## Crystals of space group R-3m: calculated volume per atom, maximum zone-centre phonon frequency without LO shift and minimum optical phonon frequency

For 8 crystals of space group R-3m, the table reports the volume per atom, maximum zone-centre phonon frequency without LO shift and minimum optical phonon frequency. All entries come from PBEsol calculations that we run in Quantum ESPRESSO.

```
crystal   volume per atom (Å³)  max. phonon at Γ, no LO shift (cm⁻¹)  min. optical phonon at Γ (cm⁻¹)
LiCoO2                   7.900                                   589                           243.23
ZrTaC2                  11.735                                   696                           153.38
Na2ClF                  17.042                                   249                           131.52
KN3                     20.007                                  2171                           127.64
MgHgS2                  23.832                                   382                            83.39
AgBiO2                  18.144                                   553                            52.75
Na5BrCl4                22.862                                   242                            49.53
Na4HgP2                 25.945                                   339                            48.86
```

The minimum optical phonon frequency and the volume per atom run in opposite directions: where the minimum optical phonon frequency is higher, the volume per atom is usually smaller. The trend does not hold for KN3 and AgBiO2. Although the minimum optical phonon frequency of KN3 is higher (127.64 cm⁻¹ against 52.75 cm⁻¹), its volume per atom is larger (20.007 Å³ against 18.144 Å³). The volume per atom ranges from 7.900 Å³ for LiCoO2 to 25.945 Å³ for Na4HgP2. The 3 crystals that contain sodium have a mean volume per atom of 21.950 Å³, and the remaining ones a mean volume per atom of 16.324 Å³.